The table gives Debye temperature, band gap and lattice parameter c of 11 crystals of space group R-3. These are calculated values, obtained with LDA in the unnamed plane-wave code. The mean atomic mass is not a calculated result. It follows from the formula.

```
crystal,elastic Debye temperature (K),band gap (eV),mean atomic mass (u),c (Å)
MgSiO3,945.8,6.42,20,13.4241
ScAlO3,789.8,4.50,24,13.5392
YScO3,556.3,4.40,36,14.4358
ScGaO3,624.8,4.36,33,13.6550
MgGeO3,717.3,4.24,29,13.5973
MgTiO3,749.9,3.65,24,13.6840
ScInO3,528.2,3.39,42,14.1931
MgSnO3,568.0,2.92,38,13.9246
TeSO6,794.1,1.56,32,12.1579
PdPt3Te8,216.6,0.00,143,11.2530
PdPt3Se8,247.5,0.00,110,10.4840
```

- MgSiO3 has the highest Debye temperature in the table, at 945.8 K. PdPt3Te8 has the lowest, at 216.6 K.
- In most cases, a higher Debye temperature goes with a lower mean atomic mass.
- An exception: TeSO6 has a higher Debye temperature than MgTiO3 (794.1 K, 749.9 K), but a higher mean atomic mass (32 u, 24 u).
- The series MgSiO3 945.8 K, MgGeO3 717.3 K, MgSnO3 568.0 K replaces one element by the next one down its group. Each step lowers the Debye temperature.
- Grouped by whether they contain magnesium: mean Debye temperature is 745.2 K for the 4 that do and 536.8 K for those that do not.